The table gives density and lattice parameter a for 6 crystals with the cubic Laves structure that contain gold, calculated with PBE in VASP.

| crystal | density (g/cm³) | a (Å) |
|---|---|---|
| Cu2Au | 12.86 | 6.94 |
| AuRh2 | 13.89 | 7.28 |
| Au2Ir | 18.20 | 7.54 |
| Ag2Au | 12.16 | 7.67 |
| Au2Ge | 12.84 | 7.84 |
| Au2Pb | 14.98 | 8.11 |

No clear link between density and lattice parameter a appears here. Of all entries, Au2Pb has the largest lattice parameter a (8.11 Å) and Cu2Au the smallest (6.94 Å).